Here 15 point defects in crystals that contain sulfur appear with their maximum gap near the Fermi level, outward shift of the neighbours and maximum shift of a host atom, each computed with r2SCAN+D3(BJ) using VASP.

| crystal | crystal structure | defect | max. gap near the Fermi level (eV) | mean outward shift of neighbours (Å) | max. shift of a host atom (Å) |
|---|---|---|---|---|---|
| ZrHf2Se3S3 | P3m1 | Hf vacancy (site 2 of 2), cell of 35 atoms | 0.7 | 0.2 | 1.1 |
| HfSnS4 | P3m1 | Hf vacancy, cell of 23 atoms | 1.5 | 0.1 | 1.0 |
| HfS2 | CdI2 type | Hf vacancy, cell of 26 atoms | 1.5 | 0.2 | 1.0 |
| SiS2 | Ibam | Si vacancy, cell of 35 atoms | 2.6 | -0.4 | 0.9 |
| Ga8Te4Se3S | P3m1 | Se vacancy (site 1 of 3), cell of 47 atoms | 0.5 | -0.1 | 0.7 |
| HfSnSeS3 | P3m1 | S-on-Sn antisite, cell of 24 atoms | 0.8 | 0.0 | 0.4 |
| Mo2Se3S | P3m1 | Se-on-Mo antisite (next to 6 Se), cell of 24 atoms | 0.3 | 0.1 | 0.2 |
| MoSeS | P-3m1 | Se-on-Mo antisite, cell of 24 atoms | 0.4 | 0.1 | 0.2 |
| SnSeS | P6_3mc | S-on-Sn antisite, cell of 24 atoms | 1.0 | -0.1 | 0.1 |
| Hf2Sn2Se5S3 | P3m1 | Sn-on-Hf antisite (site 1 of 2), cell of 36 atoms | 0.3 | 0.0 | 0.1 |
| WSeS | Pm | S vacancy (site 2 of 4), cell of 23 atoms | 0.7 | -0.1 | 0.1 |
| TiSnSe2S2 | P3m1 | S-on-Sn antisite, cell of 24 atoms | 0.4 | -0.1 | 0.1 |
| Al4Se3S | P3m1 | Se-on-S antisite, cell of 32 atoms | 1.5 | 0.0 | 0.0 |
| In4Se3S | P3m1 | Se-on-S antisite, cell of 32 atoms | 0.9 | 0.0 | 0.0 |
| Sn4SeS7 | Cm | Se-on-Sn antisite (site 3 of 4), cell of 24 atoms | 1.3 | 0.0 | 0.0 |

The table reveals no clear link between the maximum shift of a host atom and the maximum gap near the Fermi level. The 12 crystals that contain selenium have a mean maximum gap near the Fermi level of 0.7 eV, the others one of 1.9 eV.